For each of 10 crystals of three elements, the maximum zone-centre phonon frequency without LO shift, minimum optical phonon frequency and mean nearest-neighbour distance were calculated using PET-OMAD-S as implemented in UPET, and the results are collected in the following table.

```
crystal,structure,"max. phonon at Γ, no LO shift (cm⁻¹)",min. optical phonon at Γ (cm⁻¹),mean nearest-neighbour distance (Å)
KInBr2,P-3m1,128.29,39.45,3.27
KNaCl2,R-3m,186.49,110.25,2.91
Ta2ZnSn,Pmmm,205.58,13.86,2.81
TiTaW2,Cmm2,215.28,55.30,2.72
Ti2GaCu,P4/mmm,249.69,124.42,2.69
TiCoAs,half-Heusler,280.21,244.32,2.40
ZrHf4N5,Immm,567.83,107.57,2.24
Ga6PN5,P31m,644.51,122.24,1.98
SrSnO3,cubic perovskite,689.97,53.52,2.20
Ta2WN3,P-6,701.68,151.91,2.07
```

Crystals with a higher maximum zone-centre phonon frequency without LO shift generally have a smaller mean nearest-neighbour distance, although the trend is not without exceptions. A comparison of SrSnO3 and Ga6PN5 runs against this tendency. SrSnO3 has the higher maximum zone-centre phonon frequency without LO shift of the two (689.97 cm⁻¹ against 644.51 cm⁻¹), while its mean nearest-neighbour distance (2.20 Å) is larger than that of Ga6PN5 (1.98 Å). KInBr2 shows the largest mean nearest-neighbour distance of all entries, 3.27 Å. At the other end of the range lies Ga6PN5, with 1.98 Å.